### Crystals of space group P2_1 compared by density and mean nearest-neighbour distance

We calculated the density and mean nearest-neighbour distance of 11 crystals of space group P2_1 with r2SCAN, using VASP, and collect the values below. Unlike the other columns, the mean atomic mass comes from the formula and not from the calculations.

| crystal | mean atomic mass (u) | density (g/cm³) | mean nearest-neighbour distance (Å) |
|---|---|---|---|
| Ni2Sb2PCl | 71 | 6.5 | 2.372 |
| Pd2Sb2PCl | 87 | 7.0 | 2.527 |
| HfTiO4 | 48 | 7.6 | 1.989 |
| Co4Si3Ge | 49 | 7.0 | 2.274 |
| WMoO6 | 47 | 5.7 | 1.780 |
| AlInAg2Se4 | 84 | 5.3 | 2.459 |
| Pt2AsN3 | 85 | 11.0 | 1.723 |
| GaRu2P | 76 | 9.1 | 2.343 |
| Pt2Sb2PCl | 117 | 9.3 | 2.511 |
| Mg2SiGeN4 | 26 | 3.8 | 1.849 |
| MgAlPt2 | 110 | 12.0 | 2.583 |

In most pairs of crystals, the one with the larger mean nearest-neighbour distance also has the higher mean atomic mass. Co4Si3Ge and Pt2AsN3 go against this tendency. Co4Si3Ge has the larger mean nearest-neighbour distance (2.274 Å against 1.723 Å), yet its mean atomic mass, 49 u, is lower than that of Pt2AsN3, 85 u. The mean nearest-neighbour distance does not vary monotonically in the series Ni2Sb2PCl 2.372 Å, Pd2Sb2PCl 2.527 Å, Pt2Sb2PCl 2.511 Å, in which only one element changes down a group. At the top of the mean nearest-neighbour distance range stands MgAlPt2 with 2.583 Å. At the bottom stands Pt2AsN3 with 1.723 Å. Whether each of these crystals can actually be made is not settled by such calculations, and some are known only on paper.